# Calculated volume per atom and density for crystals of four elements

The volume per atom and density given here for 16 crystals of four elements are results of PBEsol calculations carried out with VASP. Mean atomic masses are taken from the chemical formula and are not results of the calculations.

<table>
<tr><th>crystal</th><th>volume per atom (Å³)</th><th>mean atomic mass (u)</th><th>density (g/cm³)</th></tr>
<tr><td>HfTa2W2C5 (Imm2)</td><td>10.863</td><td>96.8</td><td>14.8</td></tr>
<tr><td>Hf3Ti2MoN6 (C2/m)</td><td>10.492</td><td>67.6</td><td>10.7</td></tr>
<tr><td>VW2Si3Ge3 (I4mm)</td><td>13.892</td><td>80.1</td><td>9.6</td></tr>
<tr><td>Mn2GaCdNi4 (R-3m)</td><td>12.373</td><td>65.8</td><td>8.8</td></tr>
<tr><td>SiSnPb2As4 (I-4)</td><td>26.303</td><td>107.6</td><td>6.8</td></tr>
<tr><td>Zr2HfSiO8 (I-4)</td><td>10.550</td><td>43.1</td><td>6.8</td></tr>
<tr><td>Mg2Fe3Co3C2 (P4mm)</td><td>10.575</td><td>41.7</td><td>6.5</td></tr>
<tr><td>TiCrAsC (R3m)</td><td>12.027</td><td>46.7</td><td>6.4</td></tr>
<tr><td>CeWPb2S6 (P4/mmm)</td><td>25.020</td><td>93.1</td><td>6.2</td></tr>
<tr><td>Cd4Te2SeS (I-42m)</td><td>30.170</td><td>102.0</td><td>5.6</td></tr>
<tr><td>AlGaIn2Se6 (P-6m2)</td><td>24.340</td><td>80.0</td><td>5.5</td></tr>
<tr><td>In3BAs2P2 (Pmm2)</td><td>22.540</td><td>70.9</td><td>5.2</td></tr>
<tr><td>LiInTl2Cl6 (P4/mmm)</td><td>25.748</td><td>74.3</td><td>4.8</td></tr>
<tr><td>NaTlSn2I6 (P4/mmm)</td><td>45.364</td><td>122.6</td><td>4.5</td></tr>
<tr><td>LiAgB2S4 (I-4)</td><td>15.108</td><td>33.1</td><td>3.6</td></tr>
<tr><td>Li3AgC2O6 (P1)</td><td>10.744</td><td>20.7</td><td>3.2</td></tr>
</table>

Where the volume per atom is larger, the mean atomic mass is usually higher too. In3BAs2P2 does not follow this tendency. Compared with HfTa2W2C5, it has the larger volume per atom (22.540 Å³ against 10.863 Å³), but the lower mean atomic mass (70.9 u against 96.8 u). The tendency is likewise not followed by LiAgB2S4 when compared with Hf3Ti2MoN6. With 15.108 Å³ against 10.492 Å³, the volume per atom of LiAgB2S4 is larger, while its mean atomic mass of 33.1 u is lower than the mean atomic mass of 67.6 u found for Hf3Ti2MoN6. NaTlSn2I6 has the largest volume per atom of the table, 45.364 Å³, and Hf3Ti2MoN6 the smallest, 10.492 Å³.